**Crystals with the wurtzite structure: calculated band gap, lattice parameter a and density**

The following table reports calculated band gap, lattice parameter a and density for 8 crystals with the wurtzite structure, obtained with SCAN in GPAW. Unlike the other columns, the mean atomic mass does not result from the calculations and is obtained from the formula alone.

| crystal | band gap (eV) | a (Å) | density (g/cm³) | mean atomic mass (u) |
|---|---|---|---|---|
| InAs | 0.0 | 4.2906 | 5.60 | 94.87 |
| HgTe | 0.0 | 4.5773 | 7.98 | 164.09 |
| SnC | 1.1 | 3.5568 | 6.80 | 65.36 |
| BP | 1.3 | 3.1843 | 2.99 | 20.89 |
| BeTe | 2.5 | 3.9721 | 5.06 | 68.31 |
| ZnS | 2.8 | 3.7891 | 4.18 | 48.72 |
| MgTe | 3.1 | 4.5701 | 3.74 | 75.95 |
| BeSe | 3.7 | 3.6363 | 4.25 | 43.99 |

In general, the lattice parameter a increases with the mean atomic mass, so that a higher mean atomic mass mostly goes along with a larger lattice parameter a. This trend is not without exceptions. InAs has a higher mean atomic mass than MgTe (94.87 u against 75.95 u), yet its lattice parameter a is smaller (4.2906 Å against 4.5701 Å). Values of the lattice parameter a span the interval between 3.1843 Å, found for BP, and 4.5773 Å, found for HgTe. The 3 crystals that contain tellurium have a mean lattice parameter a of 4.3732 Å, compared with 3.6914 Å for the remaining crystals.